### Films that contain aluminium, with calculated ionisation energy, electron affinity and band gap

The table below lists the ionisation energy, electron affinity and band gap of 10 films that contain aluminium, all calculated with TPSS in VASP. The crystal structures used here had previously been relaxed with PBEsol.

\begin{tabular}{lrrrrr}
\hline
crystal & crystal structure & film & ionisation energy (eV) & electron affinity (eV) & band gap (eV) \\
\hline
Sc2AlN3(100) & Cmc2\_1 & 16.0 Å & 2.587 & 1.561 & 1.026 \\
Al3SbAs2(100) & Imm2 & 10.3 Å & 5.213 & 4.507 & 0.706 \\
ScAlGaN3(110) & I4mm & 8.6 Å & 4.052 & 2.371 & 1.681 \\
AlN(10-10) & wurtzite & 10.8 Å & 5.636 & 2.821 & 2.815 \\
Al4Sb3As(010) & Cm & 10.7 Å & 4.975 & 4.426 & 0.549 \\
AlSb(110) & zinc blende & 10.9 Å & 4.876 & 4.362 & 0.514 \\
Al2BSbAs2(100) & Imm2 & 3.9 Å & 5.413 & 3.742 & 1.671 \\
Al2GaAs3(100) & I-4m2 & 6.0 Å & 5.265 & 4.977 & 0.287 \\
Al2O3(11-20) & R-3c & 9.5 Å & 6.960 & 3.429 & 3.531 \\
Al3Ga2As3P2(100) & Imm2 & 7.9 Å & 5.325 & 4.199 & 1.126 \\
\hline
\end{tabular}

Among the crystals listed, Al2O3(11-20) has the largest band gap, at 3.531 eV, while Al2GaAs3(100) has the smallest, at 0.287 eV. In general, the band gap falls as the electron affinity rises, though not in every case. Al2O3(11-20) and Sc2AlN3(100) run counter to this tendency. Al2O3(11-20) has the larger electron affinity of the two, 3.429 eV against 1.561 eV, but a larger band gap, 3.531 eV against 1.026 eV.